The table below lists the mean nearest-neighbour distance and density of 19 crystals that contain nickel, calculated with PET-OMat-S in UPET 0.3.1. Unlike the other columns, the mean atomic mass is simply worked out from the formula.

```
crystal         structure  mean nearest-neighbour distance (Å)  density (g/cm³)  mean atomic mass (u)
NiAuPd2              P3m1                                 2.66           12.961                 117.1
Ni3Au3Sn2            Pmm2                                 2.69           12.701                 125.6
FeCoNiPt             Imm2                                 2.54           12.366                  92.1
Co2NiCu4Ir         P4/mmm                                 2.47           10.954                  77.9
NiPd               P4/mmm                                 2.63           10.407                  82.6
Co10NiRh5              Pm                                 2.50           10.059                  72.7
Fe6Ni5Pt           P4/mmm                                 2.52            9.716                  68.6
Zn6Ni5Au             Pmmm                                 2.55            9.613                  73.6
NiAg2Sn              P3m1                                 2.69            9.030                  98.3
MnFe2Co4Ni5          Pmmm                                 2.48            8.711                  58.0
GdNiSb       half-Heusler                                 2.77            8.536                 112.6
MnNi3          Cu3Au type                                 2.51            8.528                  57.8
Ni3B                 Pnma                                 2.02            8.268                  46.7
NiCuSn2             P-6m2                                 2.59            8.158                  89.9
FeNiP               P-62m                                 2.24            7.312                  48.5
BaSrNiWO6           F-43m                                 2.15            7.023                  56.3
Al3Fe4Ni             Cmmm                                 2.46            6.485                  45.4
Zr2TiNiSi4             Pm                                 2.51            5.333                  50.2
Ni3S4               Fd-3m                                 2.21            4.824                  43.5
```

In most cases, the crystal with the higher mean atomic mass also has the higher density. Compare GdNiSb and Co2NiCu4Ir: GdNiSb has a higher mean atomic mass, 112.6 u against 77.9 u, and still its density of 8.536 g/cm³ is lower than the 10.954 g/cm³ of Co2NiCu4Ir. GdNiSb is less dense than Co2NiCu4Ir even though its atoms are heavier. The reason is that they take up more room, with a volume per atom of 21.898 Å³ against 11.805 Å³, and density is the mean atomic mass divided by the volume per atom. A further exception is NiCuSn2 compared with Fe6Ni5Pt. The mean atomic mass of NiCuSn2 is higher (89.9 u versus 68.6 u), while its density is lower (8.158 g/cm³ versus 9.716 g/cm³). Although the atoms of NiCuSn2 are heavier than those of Fe6Ni5Pt, each one occupies 18.301 Å³ compared with 11.730 Å³. Since density is mean atomic mass over volume per atom, this larger volume is what makes NiCuSn2 the less dense crystal. NiAuPd2 has the highest density in the table, 12.961 g/cm³, and Ni3S4 the lowest, 4.824 g/cm³.

Keep in mind that a calculation like this cannot tell whether each of these crystals can be made, and some are known only on paper.